**Crystals of space group I-4, calculated Poisson's ratio and band gap**

The table below lists the Poisson's ratio and band gap of 19 crystals of space group I-4, as calculated with PBEsol in GPAW.

| crystal | Poisson's ratio | band gap (eV) |
|---|---|---|
| NaAl2AgSe4 | 0.3810 | 1.628 |
| GaCuHg2S4 | 0.3537 | 0.000 |
| AlCdAgHgTe4 | 0.3450 | 0.525 |
| ZnInCdCuS4 | 0.3433 | 0.519 |
| MgHgPb2As4 | 0.3347 | 0.000 |
| YTaGe2O8 | 0.3318 | 3.340 |
| Li2AlInTe4 | 0.3252 | 1.768 |
| Li2GaInTe4 | 0.3245 | 1.617 |
| MgZn4S5 | 0.3236 | 2.308 |
| Li2ZnSiS4 | 0.3124 | 3.232 |
| ZrSnSe4 | 0.2997 | 0.823 |
| ZnCdSn2As4 | 0.2946 | 0.000 |
| Cd2SiGeAs4 | 0.2945 | 0.149 |
| GaInCdSiAs4 | 0.2830 | 0.255 |
| Al4Sb2AsP | 0.2740 | 1.085 |
| ZnGaInTe4 | 0.2596 | 0.964 |
| ZnBeGeSnP4 | 0.2442 | 0.858 |
| Si4Ge5Sn | 0.2247 | 0.490 |
| BAsO4 | 0.1894 | 4.426 |

A mean band gap of 0.290 eV is found for the 5 crystals that contain cadmium, compared with 1.610 eV for the rest. In this set of crystals, the Poisson's ratio shows no clear dependence on the band gap.